### Elastic constant C12, Young's modulus and transverse speed of sound of crystals of space group R-3m

We calculated the elastic constant C12, Young's modulus and transverse speed of sound of 16 crystals of space group R-3m with MACE-MPA-0, using MACE 0.3.16. The results are listed below.

```
crystal     C12 (GPa)  Young's modulus (GPa)  transverse speed of sound (km/s)
In2Fe3Mo3         129                   68.8                              1.61
SnPb4Te3S2         25                   54.4                              1.70
LaTlSe2            20                   46.8                              1.71
KGdTe2             14                   39.0                              1.75
MgZnSe2            48                   81.2                              2.47
CoCu3             108                  145.9                              2.49
NiCu5O8           126                  104.6                              2.54
GaIn3Cd2O8        105                  124.5                              2.65
IrMo              212                  362.1                              2.96
ScGaCu2O4          77                  122.3                              2.98
FeNiSi4           118                  116.1                              3.00
Co2RhIr           183                  348.3                              3.23
CaMgS2             39                  104.1                              4.02
Sc5In2N7          113                  283.3                              4.57
Sc2AlGa2N5        141                  288.9                              4.61
Ti2Nb2MoC5        167                  446.4                              5.13
```

Ti2Nb2MoC5 has the highest Young's modulus in the table, 446.4 GPa, and KGdTe2 has the lowest Young's modulus, 39.0 GPa. Compared pair by pair, the crystal whose elastic constant C12 is higher usually has the higher Young's modulus too.

The tendency does not hold for In2Fe3Mo3 and GaIn3Cd2O8. Although In2Fe3Mo3 has a higher elastic constant C12 (129 GPa against 105 GPa), its Young's modulus of 68.8 GPa is lower than the 124.5 GPa of GaIn3Cd2O8. NiCu5O8 and CoCu3 also go against the tendency. With 126 GPa, NiCu5O8 has a higher elastic constant C12 than CoCu3 with 108 GPa. Its Young's modulus is nevertheless lower: 104.6 GPa against 145.9 GPa. Averaged over the 3 crystals that contain molybdenum, the Young's modulus is 292.4 GPa. For the rest it is 143.0 GPa.